Calculated surface energy and mean nearest-neighbour distance of films that contain cobalt

This table collects surface energy and mean nearest-neighbour distance for 15 films that contain cobalt, each calculated with EAM in LAMMPS 22 Jul 2025.

| crystal | crystal structure | film | surface energy (J/m²) | mean nearest-neighbour distance (Å) |
|---|---|---|---|---|
| FeCoNi(11-20) | P3m1 | 8.0 Å | 1.74 | 2.4174 |
| Fe5Co4Ni(110) | P4/mmm | 4.0 Å | 1.72 | 2.4267 |
| Fe3Co(010) | Cmmm | 6.0 Å | 1.61 | 2.4460 |
| AlFeCo2(110) | P4/mmm | 6.1 Å | 1.68 | 2.4473 |
| CoCu3(110) | Fm-3m | 6.1 Å | 1.59 | 2.4690 |
| Co2Ni3Cu2(11-20) | R3m | 6.2 Å | 2.01 | 2.4729 |
| CoNiCu(110) | I4mm | 8.8 Å | 1.82 | 2.4856 |
| Co2CuAg(110) | P4mm | 7.6 Å | 1.47 | 2.4945 |
| CoCuAg(11-20) | P3m1 | 5.3 Å | 1.42 | 2.4979 |
| Al6Co(100) | C2/m | 4.3 Å | 1.62 | 2.5145 |
| CoNiPt(010) | Imm2 | 9.1 Å | 2.41 | 2.5214 |
| CoCu2Ag(110) | P4/mmm | 7.6 Å | 1.38 | 2.5261 |
| CoAg(11-20) | R-3m | 5.3 Å | 1.34 | 2.5393 |
| CoNiPt2(110) | Pmmm | 6.5 Å | 2.38 | 2.5498 |
| Ta2Co(101) | I4/mcm | 9.5 Å | 2.28 | 2.5579 |

Sorting the table by surface energy leaves the mean nearest-neighbour distance without any clear pattern. The mean nearest-neighbour distance is largest for Ta2Co(101) and smallest for FeCoNi(11-20), at 2.5579 Å and 2.4174 Å respectively.